Crystals of space group C2/m: density, mean nearest-neighbour distance, density of states near the Fermi level and maximum atomic spin moment

The table gives calculated values of the density, mean nearest-neighbour distance, density of states near the Fermi level and maximum atomic spin moment for 12 crystals of space group C2/m. The calculations were done in VASP 6.6.1 with PBE.

```
crystal	density (g/cm³)	mean nearest-neighbour distance (Å)	DOS within 0.2 eV of the Fermi level (states/eV per atom)	max. spin moment of an atom (μB)
Ba2TiRuO6	6.36	2.1432	0.284	1.314
NbCr3C4	6.54	2.0042	0.650	1.705
MnCrB8	4.35	1.7916	0.160	0.622
Co2Pd	9.89	2.5341	1.091	1.825
Co2Ru	10.18	2.5172	1.553	1.416
MnSb4	6.52	2.6424	0.558	2.765
Fe2Ni3Pt3	13.78	2.5724	1.056	2.814
Ba2RuPbO6	7.48	2.2203	0.332	1.173
HfRuPb2O6	9.83	2.1387	0.308	1.374
HfRuSn2O6	7.74	2.1030	0.353	1.303
Fe2Pt	12.66	2.5589	0.833	2.773
FeCo2S4	5.11	2.2441	0.423	1.656
```

There is a general tendency for the mean nearest-neighbour distance and the maximum atomic spin moment to rise together, so a larger mean nearest-neighbour distance usually comes with a larger maximum atomic spin moment. Ba2RuPbO6 and NbCr3C4 go against this tendency. Ba2RuPbO6 has the larger mean nearest-neighbour distance of the two (2.2203 Å against 2.0042 Å), but its maximum atomic spin moment (1.173 μB) is smaller than that of NbCr3C4 (1.705 μB). If the table is split, the 3 crystals that contain iron give a mean maximum atomic spin moment of 2.414 μB, and the remaining crystals give 1.500 μB. The maximum atomic spin moment ranges from 0.622 μB for MnCrB8 up to 2.814 μB for Fe2Ni3Pt3. With 2.5341 Å and 2.5589 Å, Co2Pd and Fe2Pt are very close in mean nearest-neighbour distance. Their maximum atomic spin moment, however, is 1.825 μB for Co2Pd and 2.773 μB for Fe2Pt.